Table of maximum gap near the Fermi level, distance to the site's neighbours and substitution energy for hafnium-doped crystals

Listed below are 8 hafnium-doped crystals with their maximum gap near the Fermi level, distance to the site's neighbours and substitution energy, all calculated with r2SCAN using VASP.

| crystal | crystal structure | defect | max. gap near the Fermi level (eV) | mean distance to neighbours (Å) | substitution energy (eV) |
|---|---|---|---|---|---|
| LiTaO3 | R3c | Hf-doped, cell of 40 atoms | 3.723 | 2.130 | 1.641 |
| Sc5In2N7 | C2/m | Hf-doped, cell of 28 atoms | 1.273 | 2.218 | 0.403 |
| Sc5AlN6 | C2/m | Hf-doped, cell of 24 atoms | 0.520 | 2.199 | -0.289 |
| Zr3TiO8 | I-42m | Hf-doped, cell of 48 atoms | 3.838 | 2.185 | -0.299 |
| ZrO2 | Pca2_1 | Hf-doped, cell of 24 atoms | 4.389 | 2.145 | -0.349 |
| ZnO | wurtzite | Hf-doped, cell of 36 atoms | 1.212 | 1.967 | -2.201 |
| Ge3N4 | I-43d | Hf-doped, cell of 28 atoms | 2.155 | 2.021 | -3.354 |
| LiBiO3 | R3c | Hf-doped, cell of 40 atoms | 1.191 | 2.077 | -6.726 |

In general, the distance to the site's neighbours is larger where the substitution energy is higher. The tendency does not hold for Hf-doped LiTaO3 and Hf-doped Sc5AlN6. Although Hf-doped LiTaO3 has a higher substitution energy, 1.641 eV against -0.289 eV, its distance to the site's neighbours of 2.130 Å is smaller than the 2.199 Å of Hf-doped Sc5AlN6. The highest substitution energy in the table belongs to Hf-doped LiTaO3, at 1.641 eV, and the lowest to Hf-doped LiBiO3, at -6.726 eV.

Every defect carries no charge. The reference for exchanged atoms is the pure elements.